# Data brief on crystals of space group Im-3m: formation energy, bulk modulus and mean nearest-neighbour distance

The table holds calculated formation energy, bulk modulus and mean nearest-neighbour distance for 12 crystals of space group Im-3m. All runs used PBEsol in GPAW 26.7.0.

```
crystal	formation energy (eV/atom)	bulk modulus (GPa)	mean nearest-neighbour distance (Å)
Y4Cd3Hg	-0.44	67.14	3.19
YSc3Cu4	-0.25	91.45	2.83
Te3Se	0.05	63.97	3.06
Y4CdHg3	-0.55	71.61	3.18
Sc4AgRh3	-0.80	136.78	2.80
Y3ScCu4	-0.23	81.52	2.92
Al4CoOs3	-0.38	235.34	2.57
Al4Co3Os	-0.54	207.84	2.50
Ta7Ag	0.12	201.99	2.83
In4Pt	-0.11	73.67	2.71
Sc4Ag3Rh	-0.45	106.64	2.88
TeSe3	0.08	75.94	2.88
```

The highest bulk modulus in the table belongs to Al4CoOs3, at 235.34 GPa, and the lowest to Te3Se, at 63.97 GPa. On the whole, a larger mean nearest-neighbour distance mostly comes with a lower bulk modulus here. I note an exception in Sc4Ag3Rh and In4Pt. The mean nearest-neighbour distance is 2.88 Å for Sc4Ag3Rh and 2.71 Å for In4Pt, and the bulk modulus is 106.64 GPa and 73.67 GPa, so the bulk modulus of Sc4Ag3Rh is higher. Averaged over the 4 crystals that contain yttrium, the bulk modulus is 77.93 GPa, against 137.77 GPa for the rest.